**Calculated band gap on the k-point mesh and formation energy of crystals that contain oxygen**

Calculated band gap on the k-point mesh and formation energy are tabulated for 8 crystals that contain oxygen. Calculations were done with PBE+U in VASP. Zero stands for any gap under 0.1 eV.

| crystal | structure | gap on the k-point mesh (eV) | formation energy (eV/atom) |
|---|---|---|---|
| VPbBO5 | P3_1 | 2.96 | -2.34 |
| BaFeRhO4 | Pmmn | 0.88 | -1.95 |
| VAg3O4 | C2/c | 1.02 | -1.25 |
| EuCoO2 | Cmmm | 0.55 | -2.08 |
| Mn3GaNi2O8 | P2/c | 0.51 | -1.78 |
| Rb2Mn6O7 | P4_2/mnm | 0.71 | -1.85 |
| NiIrO4 | Cmmm | 0.00 | -1.19 |
| PrMnGeO5 | P-1 | 1.21 | -2.68 |

A tendency is seen: as the band gap on the k-point mesh rises, the formation energy mostly falls. Compare VAg3O4 (band gap on the k-point mesh 1.02 eV, formation energy -1.25 eV/atom) with EuCoO2 (band gap on the k-point mesh 0.55 eV, formation energy -2.08 eV/atom). VAg3O4 has the larger band gap on the k-point mesh, yet the higher formation energy.